The table collects MACE-MPA-0 results from MACE 0.3.16 for the density and shear modulus of 16 crystals of space group C2/m.

| crystal | density (g/cm³) | shear modulus (GPa) |
|---|---|---|
| Sc2Si2O7 | 3.282 | 71 |
| Si6C5 | 3.563 | 100 |
| YSc5N6 | 4.542 | 151 |
| Y2O3 | 5.309 | 62 |
| Y3Sc2GaN6 | 5.446 | 94 |
| Na4PtRuSb4 | 5.636 | 11 |
| KHf2RuO6 | 6.570 | 26 |
| YCu3Au2O6 | 6.946 | 15 |
| CdPb4Te5 | 7.725 | 17 |
| Fe7Co | 7.890 | 100 |
| LaYRu4Sb4 | 8.688 | 32 |
| CoNi4 | 8.911 | 103 |
| Ni12PdPt2 | 10.982 | 89 |
| TaMo7 | 11.061 | 111 |
| NiRu2 | 11.136 | 124 |
| ZrW5N6 | 13.783 | 90 |

- The highest shear modulus belongs to YSc5N6, with 151 GPa. At the other end, the shear modulus of Na4PtRuSb4 is lowest, with 11 GPa.
- Knowing the density of a crystal here says little about its shear modulus.
- Separating the 3 crystals that contain nitrogen from the rest gives mean values of shear modulus of 112 GPa and 66 GPa, respectively.